Below are 15 crystals of space group P2_1. For each, the band gap and maximum zone-centre phonon frequency without LO shift are given. The values come from PBEsol calculations in VASP.

```
crystal     band gap (eV)  max. phonon at Γ, no LO shift (cm⁻¹)
CsPH2O4             5.307                               2384.54
AlInAsN3            1.221                                789.02
HfWO4               0.000                                757.21
AlInBN3             2.323                                890.16
MgAlPt2             0.000                                350.83
YAlInN3             2.000                                698.31
ScAlInN3            2.432                                681.26
HfNbNO3             2.550                                776.76
NiRuSiGe            0.000                                376.44
CoPdSi2             0.000                                376.97
NiRuSi2             0.000                                440.08
Co2SbAsSe2          0.381                                302.10
FePtSi2             0.000                                387.11
Pd2TeSe3            0.000                                192.77
ZrNbNO3             2.498                                769.32
```

Crystals that contain oxygen: 4 entries, mean band gap 2.589 eV. All others: mean band gap 0.760 eV. There is a positive tendency. Where the band gap is larger, the maximum zone-centre phonon frequency without LO shift is mostly higher too. Compare Co2SbAsSe2 and HfWO4. The band gap of Co2SbAsSe2 is larger: 0.381 eV against 0.000 eV. But its maximum zone-centre phonon frequency without LO shift is lower: 302.10 cm⁻¹ against 757.21 cm⁻¹.